## Computed lattice parameter b and band gap for crystals of space group P-1 that contain oxygen

Below are PBEsol values of lattice parameter b and band gap for 9 crystals of space group P-1 that contain oxygen, all calculated with GPAW.

\begin{tabular}{lrr}
\hline
crystal & b (Å) & band gap (eV) \\
\hline
SrV2P4O14 & 7.15 & 0.00 \\
VCdAsO6 & 6.72 & 1.38 \\
V2O5 & 6.54 & 1.82 \\
Zr2HfSnO8 & 5.80 & 2.62 \\
ZrHfSn2O8 & 5.77 & 2.64 \\
Na4TiO4 & 5.75 & 3.37 \\
Na4SiO4 & 5.59 & 3.28 \\
HfTiGe2O8 & 5.43 & 1.73 \\
SrCaMg2O8 & 5.16 & 3.03 \\
\hline
\end{tabular}

In most cases, the larger the lattice parameter b, the smaller the band gap. The trend does not hold for ZrHfSn2O8 and HfTiGe2O8, among others: ZrHfSn2O8 has the larger lattice parameter b of the two (5.77 Å against 5.43 Å) but a larger band gap (2.64 eV against 1.73 eV). Of all entries, SrV2P4O14 has the largest lattice parameter b, at 7.15 Å, and SrCaMg2O8 the smallest lattice parameter b, at 5.16 Å. Grouping the crystals by whether they contain vanadium gives a mean lattice parameter b of 6.80 Å for the 3 that do and 5.58 Å for the others.